The values in this table are calculated distance to the site's neighbours and maximum atomic spin moment for 11 point defects in crystals that contain germanium, obtained with PBEsol as implemented in GPAW.

| crystal | crystal structure | defect | mean distance to neighbours (Å) | max. spin moment of an atom (μB) |
|---|---|---|---|---|
| Rb2GeSe3 | C2/m | 5.56% I | 2.96 | 0.1 |
| CrGeTe3 | – | 25% Al, sheet | 2.80 | 2.8 |
| SiGe3O8 | C2 | 12.5% Cl | 2.53 | 0.2 |
| SiGe2 | Imm2 | Mn-doped, cell of 30 atoms | 2.40 | 3.1 |
| SiGe7 | Cm | Mn-doped, cell of 32 atoms | 2.40 | 3.1 |
| MnGeO3 | R-3 | Bi-doped, cell of 40 atoms | 2.29 | 4.3 |
| SiGeO4 | P2_1 | F-doped, cell of 24 atoms | 2.10 | 0.2 |
| ZnGeO3 | R-3 | Cu-doped, cell of 40 atoms | 2.02 | 0.6 |
| GeC3O8 | C2 | Sb-doped, cell of 24 atoms | 2.02 | 0.2 |
| SiGeSn2O8 | C2 | Sb-doped, cell of 24 atoms | 1.99 | 0.2 |
| GeSnO4 | Cmmm | V-doped, cell of 24 atoms | 1.94 | 0.9 |

Of all entries, Bi-doped MnGeO3 has the largest maximum atomic spin moment (4.3 μB) and Rb2GeSe3 with 5.56% I the smallest (0.1 μB). Within this table, the maximum atomic spin moment does not follow the distance to the site's neighbours in any clear way.